# Table of densities of states near the Fermi level for crystals of four elements

The 20 crystals of four elements in this table are compared by densities of states near the Fermi level. The calculations used PBE and were run in VASP. All calculations used structures previously relaxed with r2SCAN. The mean atomic masses are determined by the formulas, not by the calculations.

| crystal | structure | mean atomic mass (u) | DOS within 0.2 eV of the Fermi level (states/eV per atom) |
|---|---|---|---|
| Zr2AlRh4Sb | R-3m | 92.9 | 0.417 |
| CuAuPdSn | Pmm2 | 121.4 | 0.372 |
| Si3Ge2PbC2 | Amm2 | 57.6 | 0.244 |
| HfNbAlC | P-3m1 | 77.6 | 0.329 |
| Hf3TiAl2C2 | P3m1 | 82.7 | 0.323 |
| Ti4VCN4 | Immm | 31.0 | 0.476 |
| HfTi2RuN4 | P4mm | 53.9 | 0.543 |
| HfTi2MoN4 | P4mm | 53.3 | 0.500 |
| ScInBiN3 | I4mm | 68.5 | 0.111 |
| NbSi3Ge2C2 | Amm2 | 43.3 | 0.331 |
| ZrTiNb2N4 | I-4m2 | 47.6 | 0.468 |
| Hg2SnPbS4 | Cmmm | 106.9 | 0.251 |
| ZrHf2TiN4 | I-4m2 | 69.0 | 0.356 |
| Cd4TeSeS2 | C2/m | 90.0 | 0.166 |
| BePbTeC | I2_12_12_1 | 89.0 | 0.395 |
| SiGe2PbN4 | I-4 | 54.6 | 0.042 |
| Ta2NbWMo2 | Cmm2 | 138.4 | 0.689 |
| In2CdGeO6 | P-6m2 | 51.1 | 0.081 |
| Ti2Ta2VC5 | R-3m | 56.9 | 0.342 |
| CsHgMoS4 | F-43m | 79.7 | 0.607 |

The table shows no clear relation between density of states near the Fermi level and mean atomic mass. The density of states near the Fermi level is highest for Ta2NbWMo2 (0.689 states/eV per atom) and lowest for SiGe2PbN4 (0.042 states/eV per atom).